UPET 0.3.1 calculations with PET-MAD-S 1.6 provided the mean nearest-neighbour distance and density of the 16 crystals of space group I-4m2 that contain arsenic in the table. The mean atomic mass is determined by the formula and requires no calculation.

| crystal | mean atomic mass (u) | mean nearest-neighbour distance (Å) | density (g/cm³) |
|---|---|---|---|
| In5As2P3 | 82 | 2.58 | 5.1 |
| In2BAs3 | 78 | 2.41 | 5.6 |
| AlGa5In2As8 | 75 | 2.49 | 5.2 |
| Ga5As2P3 | 59 | 2.39 | 4.6 |
| Ga3AsP2 | 58 | 2.38 | 4.5 |
| Ga5As3P2 | 64 | 2.41 | 4.8 |
| In2BAsP2 | 63 | 2.34 | 5.0 |
| GaIn2AsP2 | 73 | 2.49 | 4.9 |
| Al3Ga2As4P | 55 | 2.44 | 4.1 |
| Ga3Sb2As | 88 | 2.57 | 5.4 |
| Al8Sb4As3P | 60 | 2.51 | 3.9 |
| Al2Ga2B3As7 | 54 | 2.25 | 4.8 |
| SnAs2Te2S2 | 84 | 2.71 | 5.5 |
| LuScAsP | 81 | 2.72 | 6.5 |
| Ga5Sb2As3 | 82 | 2.51 | 5.4 |
| LuScAs2O8 | 41 | 1.77 | 5.7 |

LuScAsP has the largest mean nearest-neighbour distance in the table, 2.72 Å. The smallest value, 1.77 Å, belongs to LuScAs2O8. The mean atomic mass and the mean nearest-neighbour distance tend to increase together across the table. Contrary to this tendency, the mean nearest-neighbour distance of In2BAs3 (2.41 Å) is smaller than that of Al8Sb4As3P (2.51 Å), even though the mean atomic mass of In2BAs3 (78 u) is higher than that of Al8Sb4As3P (60 u).